**Elastic constant C11 and Young's modulus for a set of crystals of space group P4/mmm**

Below are the elastic constant C11 and Young's modulus of 8 crystals of space group P4/mmm. All values come from calculations with PBE in the unnamed plane-wave code.

```
crystal    C11 (GPa)  Young's modulus (GPa)
Ba2HfPbO6      251.9                 193.18
TaMoC2         579.3                 484.72
TaCrC2         531.8                 444.17
TiVZn6         144.8                 135.30
BaLaNi2O6      250.5                 201.61
Ba2TaAlO6      307.2                 255.61
TaWC2          598.2                 510.37
K2IrMoO6       314.6                 249.54
```

No crystal in the table has a Young's modulus above that of TaWC2, which is 510.37 GPa, and none has one below that of TiVZn6, which is 135.30 GPa. The elastic constant C11 mostly follows the Young's modulus: crystals with a higher Young's modulus generally show a higher elastic constant C11. The trend does not hold for BaLaNi2O6 and Ba2HfPbO6. Although BaLaNi2O6 has the higher Young's modulus, 201.61 GPa compared with 193.18 GPa, its elastic constant C11 of 250.5 GPa is lower than that of Ba2HfPbO6, 251.9 GPa. If we take only the 3 crystals that contain carbon, the mean Young's modulus is 479.75 GPa. The crystals outside this group give a mean of 207.05 GPa.